Listed below are the calculated density of states near the Fermi level and defect formation energy of 15 point defects in crystals that contain carbon. All values come from LDA calculations carried out in CP2K 2026.2.

| crystal | crystal structure | defect | DOS within 0.4 eV of the Fermi level (states/eV per atom) | defect formation energy (eV) |
|---|---|---|---|---|
| Ti4VCrC4 | C2/m | Cr-on-Ti antisite (site 1 of 2), cell of 30 atoms | 0.56 | 1.097 |
| Mo2BC | R-3m | B vacancy, cell of 27 atoms | 0.50 | -0.003 |
| Ti4AlGeC2 | P-6m2 | Al vacancy, −1.2% biaxial strain in the (0001) plane, cell of 31 atoms | 0.48 | 3.150 |
| MoSiC2 | P6_3mc | C interstitial, cell of 33 atoms | 0.40 | 2.438 |
| Ti2CN | R-3m | N-on-C antisite, +1.5% biaxial strain in the (0001) plane, cell of 28 atoms | 0.32 | -2.590 |
| Ge2Sn3C | P3m1 | Ge interstitial, cell of 25 atoms | 0.24 | 1.767 |
| Si3C | R-3m | Si vacancy (next to 3 C), cell of 31 atoms | 0.24 | 3.956 |
| ScZr2C3 | I4/mmm | B interstitial, cell of 31 atoms | 0.23 | -0.130 |
| Si4Ge3C | P-43m | Si vacancy, cell of 31 atoms | 0.23 | 1.585 |
| Si2C | P3m1 | C-on-Si antisite (next to 4 C), cell of 24 atoms | 0.22 | 3.844 |
| Si5Ge2SnC4 | Cm | Sn-on-Si antisite (site 1 of 5), cell of 24 atoms | 0.17 | 0.633 |
| Si2GeC | P-4m2 | Si-on-Ge antisite, cell of 32 atoms | 0.16 | -0.188 |
| Ge3C | P3m1 | Ge vacancy (next to 1 C), cell of 35 atoms | 0.15 | -0.184 |
| Si2Ge5C | P3m1 | C-on-Si antisite (next to 4 Ge), −0.5% biaxial strain in the (0001) plane, cell of 32 atoms | 0.11 | 2.099 |
| SnGeSiC | P3m1 | Ge-on-Sn antisite, cell of 36 atoms | 0.07 | 0.206 |

No clear connection between the defect formation energy and the density of states near the Fermi level can be seen among these crystals. Of all crystals listed, the Si vacancy in Si3C has the highest defect formation energy (3.956 eV), while the N-on-C antisite in Ti2CN has the lowest (-2.590 eV).